For 6 crystals that contain hafnium, we calculated minimum direct gap and effective electron mass with vdW-DF-C09 in SIESTA. The results are in the table. Before the calculations, the structures were relaxed with PBEsol. The mean atomic mass is not a calculated result. It follows from the formula.

| crystal | structure | minimum direct gap (eV) | electron mass (mₑ) | mean atomic mass (u) |
|---|---|---|---|---|
| HfSnO4 | P-4m2 | 1.9 | 0.28 | 60.2 |
| ZrHfO4 | P-4m2 | 4.3 | 0.82 | 55.6 |
| Sr2ZrHfO6 | I4/m | 3.9 | 0.66 | 54.1 |
| Sr2ZrHfO6 | P4mm | 3.7 | 0.56 | 54.1 |
| HfGeO4 | P-4m2 | 1.1 | 0.25 | 52.5 |
| HfSiO4 | P-4m2 | 2.4 | 0.34 | 45.1 |

Sorted by effective electron mass, the crystals are in exactly the same order as sorted by minimum direct gap. Replacing one element by the next in its group does not move the minimum direct gap in one direction (HfSiO4 2.4 eV, HfGeO4 1.1 eV, HfSnO4 1.9 eV).